For 14 crystals of space group R-3m, the table gives volume per atom and density. The values come from PBE calculations run in VASP. Mean atomic masses come straight from the formulas, not from the calculations.

| crystal | volume per atom (Å³) | mean atomic mass (u) | density (g/cm³) |
|---|---|---|---|
| Cs | 117.0 | 132.9 | 1.89 |
| Ba2Br | 48.9 | 118.2 | 4.01 |
| TiSn2Te4 | 38.4 | 113.7 | 4.92 |
| TiNb2Te4 | 32.6 | 106.3 | 5.41 |
| CdTe2 | 30.2 | 122.5 | 6.75 |
| GaBi2Sb3S | 27.6 | 126.4 | 7.61 |
| Si3Br | 24.6 | 41.0 | 2.77 |
| PrScO | 24.4 | 67.3 | 4.58 |
| B2Te3 | 21.5 | 80.9 | 6.24 |
| Cd2Si3 | 20.7 | 61.8 | 4.96 |
| BBi | 18.5 | 109.9 | 9.87 |
| Mg2O | 13.7 | 21.5 | 2.61 |
| Al3H2 | 11.3 | 16.6 | 2.45 |
| Na2H3 | 11.2 | 9.8 | 1.45 |

The largest volume per atom in the table belongs to Cs, at 117.0 Å³, and the smallest to Na2H3, at 11.2 Å³. On the whole, mean atomic mass follows volume per atom: where the volume per atom is larger, the mean atomic mass tends to be higher. Compare Si3Br with BBi. Si3Br has the larger volume per atom, 24.6 Å³ against 18.5 Å³, and still its mean atomic mass of 41.0 u is lower than the 109.9 u of BBi.